# Results for films with (010) faces: surface energy and work function

For each of 11 films with (010) faces, the table gives the surface energy and work function as calculated with PBE in CP2K.

```
crystal        crystal structure    film  surface energy (J/m²)  work function (eV)
V2C(010)                    Pbcn   8.6 Å                   3.35                3.57
TiSi(010)                   Cmmm  18.8 Å                   1.18                3.61
SrZrGaSb(010)               Amm2   4.2 Å                   1.07                3.79
ZrTa3C4(010)              P2_1/m   6.4 Å                   3.35                4.05
AlAu(010)                 P2_1/m   3.5 Å                   0.91                4.21
CoWP(010)                   Pnma   3.8 Å                   2.30                4.54
TaWO4(010)                  Cmmm  10.7 Å                   1.39                4.59
Ta2AsP(010)                 Imm2   5.1 Å                   2.62                4.60
Ni2SiGe(010)              Pmn2_1   5.4 Å                   1.59                4.69
TaNbN2(010)                 Imm2   8.6 Å                   3.14                4.87
IrMoO5(010)                 Amm2   3.9 Å                   0.48                5.86
```

At the top of the work function range is IrMoO5(010) with 5.86 eV, and at the bottom is V2C(010) with 3.57 eV. In this table, the surface energy and the work function show no clear relation.